**Calculated refractive index at 589 nm with excitons, exciton binding energy and energy of the first bright exciton for crystals that contain nitrogen**

The refractive index at 589 nm with excitons, exciton binding energy and energy of the first bright exciton shown here were obtained from G0W0+BSE calculations in VASP for 7 crystals that contain nitrogen. Before these calculations, all structures had been relaxed with r2SCAN. No calculation was needed for the mean atomic mass, as it was obtained from the formula of each crystal.

| crystal | refractive index at 589 nm, with excitons | binding energy of the lowest direct exciton (eV) | mean atomic mass (u) | first bright exciton (eV) |
|---|---|---|---|---|
| SbNO (Cc) | 2.2 | 0.730 | 51 | 2.672 |
| BaCN2 (R-3m) | 1.8 | 1.454 | 44 | 4.953 |
| ScAl3N4 (P3m1) | 2.3 | 0.449 | 23 | 3.983 |
| PNO (Cc) | 1.8 | 1.688 | 20 | 6.850 |
| CuBC4N4 (P-43m) | 1.9 | 1.561 | 18 | 3.807 |
| NaN3 (C2/m) | 1.6 | 3.765 | 16 | 7.479 |
| LiN3 (C2/m) | 1.7 | 2.950 | 12 | 6.812 |

The energy of the first bright exciton ranged from 2.672 eV for SbNO to 7.479 eV for NaN3. I found that a higher energy of the first bright exciton usually went together with a lower refractive index at 589 nm with excitons. The trend was broken by ScAl3N4 and SbNO: although the energy of the first bright exciton of ScAl3N4 (3.983 eV) was higher than that of SbNO (2.672 eV), its refractive index at 589 nm with excitons (2.3) was higher than that of SbNO (2.2).